Worked example: band gap, effective hole mass and effective electron mass for crystals of space group Cmcm

Below are 11 crystals of space group Cmcm. Their band gap, effective hole mass and effective electron mass were computed at the PBEsol level with GPAW. Note on the mass column: it comes from the formula alone, not from the calculations.

<table>
<tr><th>crystal</th><th>band gap (eV)</th><th>hole mass (mₑ)</th><th>mean atomic mass (u)</th><th>electron mass (mₑ)</th></tr>
<tr><td>CsAuSe</td><td>1.62</td><td>0.8</td><td>136.28</td><td>0.3</td></tr>
<tr><td>CsAu2Br3</td><td>1.31</td><td>1.0</td><td>127.76</td><td>0.4</td></tr>
<tr><td>CsAg2BrCl2</td><td>2.15</td><td>1.4</td><td>83.24</td><td>0.4</td></tr>
<tr><td>Ta3N5</td><td>1.12</td><td>0.5</td><td>76.61</td><td>0.4</td></tr>
<tr><td>Y2TlCuS4</td><td>0.72</td><td>0.7</td><td>71.75</td><td>0.6</td></tr>
<tr><td>CsCuS2</td><td>0.89</td><td>2.1</td><td>65.14</td><td>0.9</td></tr>
<tr><td>CsCu2Cl3</td><td>1.91</td><td>3.1</td><td>61.06</td><td>0.4</td></tr>
<tr><td>SrTe2O6</td><td>1.98</td><td>2.3</td><td>48.76</td><td>1.1</td></tr>
<tr><td>MgSeO4</td><td>3.05</td><td>2.0</td><td>27.88</td><td>0.5</td></tr>
<tr><td>Na2SO4</td><td>5.07</td><td>3.4</td><td>20.29</td><td>0.5</td></tr>
<tr><td>LiMgF3</td><td>7.09</td><td>2.2</td><td>17.65</td><td>0.7</td></tr>
</table>

Next we compare the effective hole mass with the mean atomic mass. Crystals with a larger effective hole mass mostly have a lower mean atomic mass. An example against the trend is CsAuSe compared with Ta3N5. With 0.8 mₑ against 0.5 mₑ, CsAuSe has the larger effective hole mass. Its mean atomic mass, however, is higher: 136.28 u against 76.61 u. We find the same kind of exception for CsAu2Br3 and Y2TlCuS4. Here CsAu2Br3 has the larger effective hole mass, 1.0 mₑ compared with 0.7 mₑ. Its mean atomic mass should then follow the tendency. Instead, the mean atomic mass of CsAu2Br3 is higher, at 127.76 u compared with 71.75 u for Y2TlCuS4. The largest effective hole mass in the table belongs to Na2SO4, at 3.4 mₑ. The smallest belongs to Ta3N5, at 0.5 mₑ.